### Overview of the band gaps of crystals that contain selenium

Using FLEUR MaX-R8.1 with WC, I obtained the band gaps of 9 crystals that contain selenium, listed in the table below. I took the geometries from a prior relaxation with r2SCAN. I derived the mean atomic mass from the chemical formula, not from the calculations. The band gaps reported here were calculated with WC, which usually underestimates them compared with measurement.

```
crystal     structure  mean atomic mass (u)  band gap (eV)
PtSe2            Pnnm                117.67          0.000
Rb2Cu2TeSe       P4mm                 84.10          0.324
InPbAsSe          R3m                118.98          0.315
Cd2SeS         P4/mmm                 83.96          0.000
ZnHgTeSe         P3m1                118.14          0.000
CdSe         wurtzite                 95.69          0.452
MgCdSe2         P-4m2                 73.66          1.349
ZnSe         P4_2/mnm                 72.18          1.284
Ca4TeSe3        Pm-3m                 65.60          1.812
```

The mean atomic mass and the band gap mostly move in opposite directions in this table: a higher mean atomic mass usually goes with a smaller band gap. The tendency does not hold for InPbAsSe and PtSe2. The mean atomic mass of InPbAsSe is higher (118.98 u, against 117.67 u for PtSe2). Its band gap is larger (0.315 eV, against 0.000 eV).